### Table of maximum shift of a host atom, outward shift of the neighbours and defect formation energy for point defects in crystals that contain tin

For each of 13 point defects in crystals that contain tin, the following table gives the maximum shift of a host atom, outward shift of the neighbours and defect formation energy as calculated with SevenNet-0 in SevenNet 0.13.0.

```
crystal    crystal structure                                                             defect  max. shift of a host atom (Å)  mean outward shift of neighbours (Å)  defect formation energy (eV)
Sn                   diamond                                       Sn vacancy, cell of 31 atoms                            0.6                                -0.552                          0.90
Sn4TeS7                  R3m          S-on-Sn antisite (next to 5 S and 1 Te), cell of 24 atoms                            0.5                                 0.012                          2.13
YSn3              Cu3Au type                                 Y-on-Sn antisite, cell of 32 atoms                            0.3                                 0.020                         -2.05
HfSn3O8                 Pmmm                          O vacancy (site 1 of 4), cell of 23 atoms                            0.3                                -0.002                          4.45
SnO                        –                                Sn vacancy, sheet, cell of 35 atoms                            0.3                                 0.286                         -1.01
Si7Sn                   P3m1                         Si vacancy (site 7 of 7), cell of 31 atoms                            0.2                                -0.118                          2.30
ZrHfSnSe6                  –                                Hf vacancy, sheet, cell of 35 atoms                            0.2                                 0.098                          5.82
SiGe4SnN8               C2/m                  Sn-on-Ge antisite (4-fold site), cell of 28 atoms                            0.1                                 0.111                          0.58
SiGeSn2                 P3m1        Sn-on-Ge antisite (next to 1 Ge and 3 Sn), cell of 32 atoms                            0.1                                 0.139                          0.19
SiGe2Sn                P-4m2                                Ge-on-Sn antisite, cell of 32 atoms                            0.1                                -0.120                         -0.10
Si2Ge3Sn                  Cm  Si-on-Ge antisite (next to 1 Ge, 1 Si and 2 Sn), cell of 36 atoms                            0.1                                -0.055                          0.13
Sn3N4                  Fd-3m                         Sn vacancy (4-fold site), cell of 27 atoms                            0.0                                -0.005                          7.47
Mg3Sn             Cu3Au type                                Mg-on-Sn antisite, cell of 32 atoms                            0.0                                -0.016                          0.76
```

The smallest outward shift of the neighbours is found for the Sn vacancy in Sn (-0.552 Å), the largest outward shift of the neighbours for the Sn vacancy in SnO (0.286 Å). Here the defect formation energy and the outward shift of the neighbours appear to be largely unrelated.

Defect energies are for neutral defects, with atoms exchanged with the pure elements.